Here are 7 crystals of space group P2/m. Their net spin moments per atom were calculated with LAK in VASP. Geometries come from an earlier relaxation with PBE. The mean atomic mass is not a computed result, it follows from the formula.

| crystal | mean atomic mass (u) | net moment per atom (μB) |
|---|---|---|
| FeMo3N4 | 50.0 | 0.4 |
| Hf2TiTaO8 | 59.5 | 0.1 |
| Fe2Ni2PdPt | 88.4 | 1.4 |
| FeNi2Cu | 59.2 | 1.1 |
| Hf2TiVO8 | 48.6 | 0.1 |
| Fe2Ni4CuPt | 75.6 | 1.2 |
| FeNi2Pt | 92.1 | 1.3 |

For the 4 entries that contain nickel, the net spin moment per atom averages 1.2 μB. The remaining ones average 0.2 μB. The net spin moment per atom and the mean atomic mass tend to move together: larger net spin moment per atom, higher mean atomic mass. FeMo3N4 and Hf2TiTaO8 go against this: FeMo3N4 has the larger net spin moment per atom (0.4 μB vs 0.1 μB), yet its mean atomic mass is lower (50.0 u vs 59.5 u).

Some of these crystals exist only on paper, and calculations of this kind can't show which of them can be made.